**Crystals of space group Amm2 and their density of states near the Fermi level and volume per atom**

The table below lists 9 crystals of space group Amm2 with their density of states near the Fermi level and volume per atom. All values were calculated with PBEsol in Quantum ESPRESSO 7.5.

| crystal | DOS within 0.2 eV of the Fermi level (states/eV per atom) | volume per atom (Å³) |
|---|---|---|
| VWO5 | 0.377 | 12.42 |
| TaWMo | 0.460 | 16.08 |
| ZrVW2N2 | 0.586 | 12.53 |
| TiMoSi4 | 0.613 | 13.83 |
| AgAu2Ge | 0.360 | 17.08 |
| TaWO5 | 0.446 | 13.50 |
| NbWO5 | 0.438 | 13.46 |
| Hf2In3Au3 | 0.495 | 19.41 |
| Co4Ru2WMo | 0.770 | 12.01 |

The density of states near the Fermi level ranges from 0.360 states/eV per atom for AgAu2Ge up to 0.770 states/eV per atom for Co4Ru2WMo. In this table there is no clear relation between volume per atom and density of states near the Fermi level. Replacing one element by the next heavier member of its group raises the density of states near the Fermi level at each step: VWO5 0.377 states/eV per atom, NbWO5 0.438 states/eV per atom, TaWO5 0.446 states/eV per atom.